**Crystals that contain silicon: elastic constant C44, elastic constant C13 and Poisson's ratio**

Using SIESTA with WC, we computed the elastic constant C44, elastic constant C13 and Poisson's ratio of 9 crystals that contain silicon. The results are listed in the table.

```
crystal     structure  C44 (GPa)  C13 (GPa)  Poisson's ratio
Li2HgSiSe4      I-42m         11       29.6             0.36
ZnCu2SiS4         I-4         47       81.2             0.34
Cu2HgSiTe4      I-42m         27       45.1             0.33
MgSiAs2         I-42d         40       52.4             0.31
NbWSi           P-62m        147      176.0             0.29
SiGe            P-6m2         41       28.3             0.23
MoSi2          P6_222        144      120.7             0.21
NbSi2          I4/mmm        184      103.7             0.20
SiC          wurtzite        154       52.5             0.17
```

When the crystals were compared, those with a higher Poisson's ratio mostly had a lower elastic constant C44. This did not hold for ZnCu2SiS4 and MgSiAs2. The Poisson's ratio of ZnCu2SiS4 was higher, 0.34 against 0.31, yet its elastic constant C44 was higher, 47 GPa against 40 GPa. NbSi2 came out with the highest elastic constant C44, 184 GPa, and Li2HgSiSe4 with the lowest elastic constant C44, 11 GPa.

Calculations like these said nothing about whether the crystals can all be made. Some of them have never been more than paper structures.